Computed mean nearest-neighbour distance, static permittivity, electronic permittivity and formation energy across crystals that contain oxygen

Below are 13 crystals that contain oxygen with their mean nearest-neighbour distance, static permittivity, electronic permittivity and formation energy, as calculated using VASP with PBEsol.

| crystal | mean nearest-neighbour distance (Å) | static relative permittivity | electronic relative permittivity | formation energy (eV/atom) |
|---|---|---|---|---|
| Zr3HfO8 (Amm2) | 2.07 | 52.0 | 5.5 | −3.5676 |
| Zr3HfO8 (P-42m) | 2.07 | 54.1 | 5.5 | −3.5676 |
| Sr4ZrHf2TiO12 (P4/m) | 2.13 | 71.3 | 4.9 | −3.4162 |
| SiO2 (I-42d) | 1.62 | 3.9 | 2.2 | −2.8862 |
| MgZnSi2O6 (C2/c) | 1.69 | 7.3 | 3.0 | −2.5869 |
| Sr2ZnWO6 (Fm-3m) | 2.11 | 52.1 | 4.8 | −2.5406 |
| CdTiO3 (R3c) | 1.94 | 41.7 | 6.5 | −2.3344 |
| Mg3CdO4 (Pm) | 1.99 | 6.9 | 3.6 | −2.2683 |
| CaPbO2 (Pmma) | 2.31 | 50.1 | 7.2 | −1.9960 |
| GeO2 (P3_121) | 1.75 | 6.4 | 3.2 | −1.7045 |
| Sr2H3NO6 (P-62m) | 1.34 | 9.1 | 2.9 | −1.6783 |
| NaLiO (P4/nmm) | 2.12 | 10.0 | 3.0 | −1.5547 |
| NaO (P-62m) | 1.94 | 5.8 | 2.5 | −1.1179 |

By and large, static permittivity increases along with electronic permittivity across these crystals. One exception: CaPbO2 has the higher electronic permittivity (7.2 against 4.9 for Sr4ZrHf2TiO12), yet its static permittivity (50.1) is lower than that of Sr4ZrHf2TiO12 (71.3). The 3 crystals that contain zirconium have a mean electronic permittivity of 5.3. The others average 3.9.